**Sheets that contain germanium: electron affinity and minimum direct gap**

We calculated the electron affinity and minimum direct gap of 7 sheets that contain germanium. The method was LAK, and the program was VASP 6.6.1. We did not relax the structures again. They had been relaxed with PBEsol before.

| crystal | electron affinity (eV) | minimum direct gap (eV) |
|---|---|---|
| GeSnSe2S2 | 5.442 | 1.16 |
| GeSnS4 | 5.329 | 1.83 |
| GeSnSe4 | 5.322 | 0.92 |
| GeP | 3.720 | 2.37 |
| GeTe | 3.319 | 0.60 |
| GeSe | 3.029 | 1.13 |
| GeS | 2.934 | 1.99 |

For these crystals, the minimum direct gap and the electron affinity do not seem to be related.